Crystals of space group I4/mmm that contain arsenic, with lattice parameter a and density

Calculated lattice parameter a and density are tabulated for 8 crystals of space group I4/mmm that contain arsenic. Calculations were done with rev-vdW-DF2 in CP2K. The mean atomic mass is given by the chemical formula alone and was not calculated.

| crystal | a (Å) | mean atomic mass (u) | density (g/cm³) |
|---|---|---|---|
| MoAs2 | 3.40 | 82 | 8.20 |
| TaAs2 | 3.44 | 110 | 10.76 |
| NbAs2 | 3.45 | 81 | 7.82 |
| SrFe2As2 | 3.97 | 70 | 6.38 |
| BaRh2As2 | 4.09 | 99 | 7.52 |
| BaRu2As2 | 4.21 | 98 | 7.47 |
| SrPd2As2 | 4.44 | 90 | 7.31 |
| Sr2ZnAs2 | 4.51 | 78 | 4.04 |

At 4.51 Å, the lattice parameter a of Sr2ZnAs2 is the largest in the table. The smallest is that of MoAs2, at 3.40 Å. Where the lattice parameter a is larger, the density is usually lower. The trend is not followed by BaRu2As2 and SrFe2As2. The lattice parameter a of BaRu2As2 is larger (4.21 Å, against 3.97 Å for SrFe2As2), while the density of BaRu2As2, at 7.47 g/cm³, is higher than the 6.38 g/cm³ of SrFe2As2. The 3 crystals that contain strontium have a mean lattice parameter a of 4.31 Å, the others a mean of 3.72 Å.